Calculated density of states near the Fermi level, formation energy and volume per atom for crystals of three elements

Below you'll find 12 crystals of three elements with their density of states near the Fermi level, formation energy and volume per atom. These are calculated values. The method was HSE06, run in the unnamed plane-wave code. The mean atomic mass is simply taken from the composition.

| crystal | structure | mean atomic mass (u) | DOS within 0.2 eV of the Fermi level (states/eV per atom) | formation energy (eV/atom) | volume per atom (Å³) |
|---|---|---|---|---|---|
| Al3Ni2Ru | P4/mmm | 49.9 | 0.234 | −0.804 | 12.291 |
| ZrMoSi | Fmmm | 71.8 | 0.517 | −0.537 | 16.148 |
| VRuGe | P-6m2 | 74.9 | 0.465 | −0.313 | 13.724 |
| LaAlGa | P-6m2 | 78.5 | 0.432 | −0.715 | 24.646 |
| BeCu3Te4 | P-43m | 88.8 | 0.417 | −0.146 | 24.383 |
| GaFe2Pt | F-43m | 94.1 | 0.494 | −0.407 | 13.537 |
| SrIrGe3 | I4mm | 99.5 | 0.273 | −0.578 | 20.169 |
| TiTa2N | P4/nmm | 105.9 | 0.377 | −0.848 | 14.090 |
| Re2SiGe | P2_1 | 118.3 | 0.485 | −0.124 | 14.002 |
| Sr2AgPt | R3m | 119.5 | 0.573 | −0.468 | 35.508 |
| AuPd2Sn | Heusler | 132.1 | 0.305 | −0.520 | 16.766 |
| NbAl2W5 | P-4m2 | 133.3 | 0.229 | −0.123 | 15.515 |

Knowing the density of states near the Fermi level of a crystal here tells you little about its mean atomic mass. The density of states near the Fermi level of Sr2AgPt is the highest here, 0.573 states/eV per atom. The density of states near the Fermi level of NbAl2W5 is the lowest, 0.229 states/eV per atom. Split the table by whether the crystals contain aluminium. The 3 that do average 0.298 states/eV per atom in density of states near the Fermi level, the others 0.434 states/eV per atom.